## Minimum direct gap, ionisation energy and electron affinity of films with (11-20) faces

Here we have 13 films with (11-20) faces, and for each one the table lists the minimum direct gap, ionisation energy and electron affinity, which we calculated with r2SCAN+D3(BJ) in VASP 6.6.1. Before these calculations, the crystal structures had already been relaxed with r2SCAN.

| crystal | crystal structure | film | minimum direct gap (eV) | ionisation energy (eV) | electron affinity (eV) |
|---|---|---|---|---|---|
| CsSbF6(11-20) | R-3 | 7.6 Å | 6.42 | 10.022 | 3.6 |
| Li2HCl(11-20) | R-3m | 11.6 Å | 4.33 | 5.644 | 1.4 |
| Zn2TeSe(11-20) | P3m1 | 4.2 Å | 3.20 | 6.040 | 2.8 |
| MgHgSe2(11-20) | R3m | 4.3 Å | 2.32 | 6.125 | 3.8 |
| Mg3HgSe2S2(11-20) | P3m1 | 10.4 Å | 2.15 | 6.093 | 3.9 |
| Ca2PI(11-20) | R-3m | 17.2 Å | 1.74 | 3.950 | 2.2 |
| ZnHgSeS(11-20) | R3m | 8.1 Å | 1.55 | 5.912 | 4.4 |
| ZnCdHgTe3(11-20) | P3m1 | 9.0 Å | 1.53 | 5.399 | 3.9 |
| BaSrO2(11-20) | P-6m2 | 9.1 Å | 1.31 | 2.180 | 0.9 |
| MgGeN2(11-20) | R3m | 9.6 Å | 1.10 | 5.047 | 3.9 |
| Hg2TeS(11-20) | R3m | 8.8 Å | 1.00 | 5.393 | 4.4 |
| InBSb2(11-20) | P3m1 | 8.1 Å | 0.68 | 4.622 | 4.2 |
| AlGaSbAs(11-20) | R3m | 6.3 Å | 0.50 | 5.174 | 4.8 |

A crystal with a larger minimum direct gap here usually also has a higher ionisation energy, though it isn't a strict rule. If you compare Ca2PI(11-20) with Hg2TeS(11-20), it goes against the trend. Ca2PI(11-20) has the larger minimum direct gap (1.74 eV against 1.00 eV), and still its ionisation energy (3.950 eV) is lower than that of Hg2TeS(11-20) (5.393 eV). For minimum direct gap, the two ends are CsSbF6(11-20) at 6.42 eV and AlGaSbAs(11-20) at 0.50 eV.